Crystals that contain nitrogen and their mean nearest-neighbour distance and formation energy

The table below covers 14 crystals that contain nitrogen. The mean nearest-neighbour distance and formation energy in it were calculated with PET-OMAD-S, using UPET.

| crystal | mean nearest-neighbour distance (Å) | formation energy (eV/atom) |
|---|---|---|
| MgGa2GeN4 (I-4) | 1.9196 | −0.6256 |
| YIn4N5 (I4/m) | 2.2825 | −0.2614 |
| Hf3Ge3N8 (R3) | 1.8903 | −0.7781 |
| TaNb2N3 (P-62m) | 2.1881 | −1.3251 |
| Nb7MoN8 (Pmmm) | 2.1728 | −1.0603 |
| InAlN2 (Pna2_1) | 1.9572 | −0.7480 |
| TaNbN2 (Pmma) | 2.1923 | −1.3124 |
| Cs2Zr2Au2PN3 (Fmm2) | 2.2471 | −0.5461 |
| Hf2CN (Pmmn) | 2.2583 | −1.5548 |
| Sc3V3N8 (P-6) | 1.8196 | −1.1419 |
| Al2Ga3BN6 (P3m1) | 1.8255 | −0.8380 |
| Cu2BrN (P-4m2) | 2.0584 | 0.3721 |
| YSc4Ga2InN8 (C222) | 2.1961 | −1.2085 |
| BeSiN2 (Pna2_1) | 1.7463 | −1.3743 |

For formation energy, the two ends are Cu2BrN at 0.3721 eV/atom and Hf2CN at −1.5548 eV/atom. Knowing the formation energy of a crystal in this table doesn't really tell you much about its mean nearest-neighbour distance. These calculations do not settle whether the crystals can be made. Some of them have only ever existed on paper.